## Table of minimum direct gap, effective hole mass and effective electron mass for crystals of space group P3m1

This table covers 13 crystals of space group P3m1. For each one it gives the minimum direct gap, effective hole mass and effective electron mass. We calculated these with SCAN, using GPAW. The relaxation of the structures was done beforehand, with r2SCAN.

```
crystal     minimum direct gap (eV)  hole mass (mₑ)  electron mass (mₑ)
GaInN2                        0.603           0.226               0.079
GaAlN2                        3.463           0.716               0.243
AlGeP                         1.334           0.174               0.350
ZnCdO2                        0.327           0.250               0.083
GaBN2                         3.853           0.671               0.360
ZnCdTe2                       1.003           0.226               0.089
ScAgS2                        2.295           0.486               0.932
Si3SnO8                       3.883           2.177               0.786
CdPbSeS                       1.130           0.522               0.278
MgCdSe2                       1.712           0.498               0.161
ScGaN2                        2.645           2.602               0.215
MgZrN2                        3.417           0.580               0.838
Al2Ga3InP6                    1.604           0.354               0.403
```

Of all the crystals, Si3SnO8 has the largest minimum direct gap (3.883 eV). ZnCdO2 has the smallest minimum direct gap (0.327 eV). Crystals with a larger effective hole mass mostly have a larger minimum direct gap as well. This is a trend, not a strict rule. ZnCdO2 and AlGeP go against this trend. The effective hole mass of ZnCdO2 is larger (0.250 mₑ against 0.174 mₑ). But its minimum direct gap is smaller (0.327 eV against 1.334 eV).